Calculated bulk modulus, Young's modulus and mean nearest-neighbour distance of crystals of space group P1 that contain sulfur

The table lists the calculated bulk modulus, Young's modulus and mean nearest-neighbour distance of 10 crystals of space group P1 that contain sulfur. All values were obtained with PET-MAD-S 1.6 in UPET 0.3.1.

```
crystal         bulk modulus (GPa)  Young's modulus (GPa)  mean nearest-neighbour distance (Å)
AlGaCu2SeS3                   75.4                   83.7                               2.2946
AlInCu2SeS3                   71.0                   71.3                               2.3221
AlTlCu2SeS3                   69.5                   71.3                               2.3376
ZnCu2SiSe3S                   69.4                   79.0                               2.2677
Zn4Cd8Te4Se3S5                51.1                   47.4                               2.5194
Zn3Cd3Te4SeS                  45.5                   49.1                               2.5744
Hf2Sn2TeSe2S5                 40.5                   59.1                               2.5989
Ga2In6Te6SeS                  38.0                   44.4                               2.9170
Ba2SeS3                       34.5                   34.9                               2.5216
In4Se5S                       25.1                   34.1                               2.5569
```

The largest mean nearest-neighbour distance in the table is found for Ga2In6Te6SeS, at 2.9170 Å, and the smallest for ZnCu2SiSe3S, at 2.2677 Å. Where the mean nearest-neighbour distance is larger, the bulk modulus is mostly lower. An exception to this trend is AlInCu2SeS3: its mean nearest-neighbour distance is larger than that of ZnCu2SiSe3S (2.3221 Å vs 2.2677 Å), yet its bulk modulus is higher (71.0 GPa vs 69.4 GPa). Although the mean nearest-neighbour distances of Zn3Cd3Te4SeS and In4Se5S are almost equal, at 2.5744 Å and 2.5569 Å, their bulk moduli are clearly different, at 45.5 GPa and 25.1 GPa.